Below are band gaps of 8 crystals that contain antimony. None of the values is measured. They were computed in Quantum ESPRESSO with PBE. These calculations start from structures relaxed with PBEsol. The mean atomic mass column needs no calculation. The formula alone fixes it.

```
crystal             mean atomic mass (u)  band gap (eV)
InSb (zinc blende)                   118           0.00
In3Sb2As (P3m1)                      110           0.00
InBSb2 (P3m1)                         92           0.00
Ga2SbAs (P3m1)                        84           0.00
Al3Sb2As (P3m1)                       67           0.43
Al6SbAs3P2 (Cm)                       48           1.23
Al6SbAsP4 (Cm)                        40           1.11
AlFe2SbO6 (R3)                        36           0.18
```

Split the table by whether the crystals contain aluminium. The 4 that do average 0.74 eV in band gap. The rest average 0.00 eV. The trend is negative. A higher mean atomic mass usually comes with a smaller band gap. Compare Al6SbAs3P2 with AlFe2SbO6. The mean atomic mass of Al6SbAs3P2 is higher, at 48 u against 36 u. The band gap of Al6SbAs3P2 is larger, at 1.23 eV against 0.18 eV. This breaks the trend. With PBE, calculated band gaps tend to fall below measured values. Whether each crystal can be made is not shown here. Some are purely hypothetical.